Calculations with rigid-ion Morse in LAMMPS 22 Jul 2025 gave the densities of 12 crystals that contain silicon, which are listed in the table. The mean atomic mass column followed directly from each formula and was not calculated.

| crystal | structure | mean atomic mass (u) | density (g/cm³) |
|---|---|---|---|
| SiGeSn6O16 | Immm | 44.5 | 6.640 |
| SiGe2SnO8 | Pmmm | 35.0 | 5.941 |
| Er2Si2O7 | C2/m | 45.7 | 5.859 |
| ZrSiGe2O8 | C2/m | 32.7 | 5.476 |
| Si2GeSnO8 | Amm2 | 31.3 | 5.433 |
| ZrSiO4 | P2_12_12 | 30.6 | 4.815 |
| SrNiSi2O6 | C2/c | 29.8 | 4.221 |
| Mg2SiO4 | I4/mmm | 20.1 | 3.491 |
| Sc2Si2O7 | C2/m | 23.5 | 3.342 |
| SiSn3O8 | P-4m2 | 42.7 | 2.773 |
| TiSiO4 | P4_122 | 23.3 | 1.938 |
| SiO2 | Cmce | 20.0 | 1.885 |

Of all entries, SiGeSn6O16 gave the highest density (6.640 g/cm³) and SiO2 the lowest (1.885 g/cm³). Where the mean atomic mass was higher, the density was usually higher too.

Against this, SiSn3O8 had a higher mean atomic mass than ZrSiO4 (42.7 u and 30.6 u), while its density was lower (2.773 g/cm³ and 4.815 g/cm³). SiSn3O8 was less dense than ZrSiO4 even though its atoms were heavier. The reason was that they took up more room, with a volume per atom of 25.56 Å³ against 10.54 Å³. Density is the mean atomic mass divided by the volume per atom, so the extra room more than offset the heavier atoms. For the 4 entries that contain germanium, the mean density came to 5.872 g/cm³. For the others it came to 3.541 g/cm³.